# Table of density, longitudinal speed of sound, Fermi velocity and elastic constant C11 for crystals that contain ruthenium

This table gives calculated density, longitudinal speed of sound, Fermi velocity and elastic constant C11 for 8 crystals that contain ruthenium. The method is PBEsol, and the calculations were done in CP2K 2026.2.

\begin{tabular}{lrrrrr}
\hline
crystal & structure & density (g/cm³) & longitudinal speed of sound (km/s) & mean Fermi velocity (×10⁵ m/s) & C11 (GPa) \\
\hline
AlRu2Mo & Heusler & 9.690 & 6.4 & 2.5 & 355 \\
NbCo2Ru & P4/mmm & 10.347 & 6.7 & 3.4 & 400 \\
TiAlRu2 & Heusler & 8.327 & 6.6 & 3.4 & 355 \\
LiCrRu2 & Heusler & 9.009 & 6.2 & 3.6 & 336 \\
LiRu2W & Heusler & 12.175 & 5.5 & 4.0 & 373 \\
TaNbRu2 & P4/mmm & 12.590 & 5.5 & 4.2 & 438 \\
NbRu & P4/mmm & 10.295 & 5.7 & 4.7 & 343 \\
RhRu3 & P-6m2 & 12.437 & 6.8 & 5.5 & 599 \\
\hline
\end{tabular}

- The elastic constant C11 is highest for RhRu3, at 599 GPa, and lowest for LiCrRu2, at 336 GPa.
- As a rule here, the elastic constant C11 is higher in crystals whose density is higher.
- NbRu and TiAlRu2 go against this. Although NbRu has the higher density of the two (10.295 g/cm³ and 8.327 g/cm³), its elastic constant C11 of 343 GPa is lower than the 355 GPa of TiAlRu2.
- Compare TaNbRu2 and RhRu3. Their densities nearly match at 12.590 g/cm³ and 12.437 g/cm³, while their elastic constants C11 are 438 GPa and 599 GPa.